The table below lists elastic constant C12, elastic constant C44, minimum optical phonon frequency and volume per atom for 11 crystals of three elements. All values were calculated at the MACE-MPA-0 level with MACE 0.3.16.

| crystal | C12 (GPa) | C44 (GPa) | min. optical phonon at Γ (cm⁻¹) | volume per atom (Å³) |
|---|---|---|---|---|
| AuSbTe2 (R-3m) | 46.06 | 5 | 51 | 28.07 |
| GdNi3B (Pm-3m) | 77.83 | 6 | -75 | 13.17 |
| PdMoGe (P4/nmm) | 143.20 | 10 | 69 | 15.77 |
| Zn3Cu2O5 (R3m) | 111.54 | 18 | 39 | 12.15 |
| In2SbP (P3m1) | 41.28 | 18 | 46 | 31.15 |
| Al5BAs6 (P3m1) | 62.88 | 27 | 41 | 22.08 |
| NiSiGe (half-Heusler) | 97.21 | 32 | 198 | 14.83 |
| Sc2InCo (P4/mmm) | 38.82 | 52 | 99 | 18.91 |
| ZrTiGe (I4/mmm) | 89.53 | 59 | 101 | 18.47 |
| MgHfO3 (R-3) | 114.42 | 66 | 122 | 11.81 |
| Sc3InO (Pm-3m) | 62.60 | 74 | 126 | 17.96 |

There is a tendency for the minimum optical phonon frequency to be higher in crystals whose elastic constant C44 is higher, with some exceptions. The tendency does not hold for Zn3Cu2O5 compared with AuSbTe2. With a higher elastic constant C44 (18 GPa, against 5 GPa for AuSbTe2), Zn3Cu2O5 has a lower minimum optical phonon frequency, 39 cm⁻¹ against 51 cm⁻¹. The highest minimum optical phonon frequency in the table belongs to NiSiGe (198 cm⁻¹), the lowest to GdNi3B (-75 cm⁻¹). A negative value in this table stands for an imaginary phonon frequency and means that the structure is unstable in this form.